# A table of volumes per atom for crystals of the NiAs type

This table gathers calculated values of volumes per atom for 13 crystals of the NiAs type. The calculations used LDA and were run in VASP. The mean atomic mass comes from the formula alone and needs no calculation.

```
crystal  mean atomic mass (u)  volume per atom (Å³)
BaTe                      132                  41.6
RbBr                       83                  37.1
PbSe                      143                  27.9
CuI                        95                  21.5
PtSb                      158                  20.2
PdSb                      114                  19.7
NiSb                       90                  16.4
HfB                        95                  14.1
NiS                        45                  12.4
CuF                        41                  10.8
ZnO                        41                   9.5
CuO                        40                   8.9
VH                         26                   7.5
```

The mean atomic mass and the volume per atom broadly rise together: where the mean atomic mass is higher, the volume per atom is mostly larger. An exception appears for PdSb and RbBr, where PdSb has the higher mean atomic mass (114 u against 83 u) but a smaller volume per atom (19.7 Å³ against 37.1 Å³).